The table lists the band gap, effective hole mass and effective electron mass of 13 crystals that contain selenium, calculated with r2SCAN+D4 in VASP. The crystal structures were relaxed beforehand with r2SCAN+D3(BJ).

| crystal | structure | band gap (eV) | hole mass (mₑ) | electron mass (mₑ) |
|---|---|---|---|---|
| In6Se5S | Cm | 0.886 | 0.24 | 0.13 |
| BiSbTeSe2 | R3m | 0.767 | 0.31 | 0.13 |
| GaIn3Te2SeS | Cm | 0.792 | 0.24 | 0.13 |
| Ga2In2Te2SeS | Cm | 0.710 | 0.26 | 0.14 |
| Sb2TeSeS | R3m | 0.752 | 0.60 | 0.14 |
| BiSb3Te5Se | Cm | 0.322 | 0.11 | 0.14 |
| In4TeSeS2 | Cm | 1.003 | 0.31 | 0.16 |
| Ga3InTe2SeS | Cm | 0.672 | 0.37 | 0.17 |
| Ga4Te2SeS | Cm | 0.887 | 0.35 | 0.22 |
| GaInSeS | Cm | 1.551 | 0.34 | 0.27 |
| In4SeS3 | P1 | 1.532 | 0.38 | 0.30 |
| BiSeBr | Pnma | 1.901 | 0.88 | 0.33 |
| La2SeCl2F2 | R-3m | 3.069 | 1.00 | 0.90 |

- The effective electron mass and the effective hole mass tend to rise together: where the effective electron mass is larger, the effective hole mass is usually larger.
- An exception appears with GaInSeS, whose effective electron mass of 0.27 mₑ exceeds that of Sb2TeSeS (0.14 mₑ). Its effective hole mass, 0.34 mₑ, is nevertheless smaller than that of Sb2TeSeS, 0.60 mₑ.
- The 8 crystals that contain tellurium have a mean effective electron mass of 0.15 mₑ, the others one of 0.39 mₑ.

Not every crystal listed here is known to be possible to make, and some exist only as calculations.